We calculate the electron affinity and ionisation energy of 14 films that contain sulfur with PBEsol, using SIESTA, and collect the results in the table below. The structures come from a prior relaxation with r2SCAN.

```json
[
  {"crystal": "Cu2GeS3(100)", "crystal structure": "Imm2", "film": "7.5 Å", "electron affinity (eV)": 5.0, "ionisation energy (eV)": 5.282},
  {"crystal": "Zr2HfS6(11-20)", "crystal structure": "P-3m1", "film": "4.7 Å", "electron affinity (eV)": 4.9, "ionisation energy (eV)": 5.202},
  {"crystal": "BaZrS3(100)", "crystal structure": "Pnma", "film": "7.1 Å", "electron affinity (eV)": 4.3, "ionisation energy (eV)": 5.871},
  {"crystal": "Cd4Te2SeS(11-20)", "crystal structure": "R3m", "film": "11.0 Å", "electron affinity (eV)": 4.2, "ionisation energy (eV)": 5.446},
  {"crystal": "Li2GePbS4(100)", "crystal structure": "I-42m", "film": "9.7 Å", "electron affinity (eV)": 4.1, "ionisation energy (eV)": 6.022},
  {"crystal": "Cd5TeSe2S2(100)", "crystal structure": "I-4m2", "film": "4.3 Å", "electron affinity (eV)": 3.7, "ionisation energy (eV)": 5.455},
  {"crystal": "Cd5SeS4(11-20)", "crystal structure": "R3m", "film": "4.2 Å", "electron affinity (eV)": 3.7, "ionisation energy (eV)": 6.022},
  {"crystal": "Zn5TeSeS3(010)", "crystal structure": "Imm2", "film": "5.9 Å", "electron affinity (eV)": 3.6, "ionisation energy (eV)": 5.188},
  {"crystal": "CdHgTeS(11-20)", "crystal structure": "R3m", "film": "4.4 Å", "electron affinity (eV)": 3.6, "ionisation energy (eV)": 5.548},
  {"crystal": "MgZn4SeS4(11-20)", "crystal structure": "R3m", "film": "7.7 Å", "electron affinity (eV)": 3.2, "ionisation energy (eV)": 5.886},
  {"crystal": "NaS(11-20)", "crystal structure": "P6_3/mmc", "film": "8.9 Å", "electron affinity (eV)": 2.3, "ionisation energy (eV)": 3.720},
  {"crystal": "SrSnS2(010)", "crystal structure": "P2_1/c", "film": "11.7 Å", "electron affinity (eV)": 2.2, "ionisation energy (eV)": 3.838},
  {"crystal": "CsLuS2(11-20)", "crystal structure": "R-3m", "film": "8.1 Å", "electron affinity (eV)": 1.6, "ionisation energy (eV)": 3.958},
  {"crystal": "CaSO4(100)", "crystal structure": "Cmcm", "film": "3.5 Å", "electron affinity (eV)": 1.5, "ionisation energy (eV)": 6.926}
]
```

With 5.0 eV, Cu2GeS3(100) tops the table in electron affinity, and CaSO4(100) comes last with 1.5 eV. No consistent trend links the ionisation energy to the electron affinity among the crystals listed.